# The density and volume per atom of crystals of three elements

For 10 crystals of three elements, we calculated the density and volume per atom with PET-OMat-S, using UPET 0.3.1. The results are collected in the table that follows.

```
crystal	structure	density (g/cm³)	volume per atom (Å³)
SnSO	P2_13	5.7	16.333
FeRu2Si	Heusler	9.2	12.884
AlGaO3	R-3c	5.0	9.518
TiTaSi4	Pmma	6.4	14.719
Na2SeO3	P321	3.2	14.986
MgWO4	P2/c	6.6	11.451
Al2CuO4	Imma	4.5	9.673
Co2NiSe4	spinel	6.8	17.237
MnFeNi6	Fm-3m	8.6	11.151
TiCoO3	R-3	4.9	10.546
```

No crystal here exceeds Co2NiSe4 in volume per atom, which reaches 17.237 Å³, and none falls below AlGaO3, at 9.518 Å³. The density does not appear to follow the volume per atom in any clear way for this set of crystals. The density of a crystal is the mean atomic mass divided by the volume per atom. With the mass in u and the volume in Å³, multiplying the result by 1.6605 gives the density in g/cm³. Although TiTaSi4 and Na2SeO3 share almost the same volume per atom, 14.719 Å³ and 14.986 Å³, the density of TiTaSi4 is 6.4 g/cm³ and that of Na2SeO3 is 3.2 g/cm³.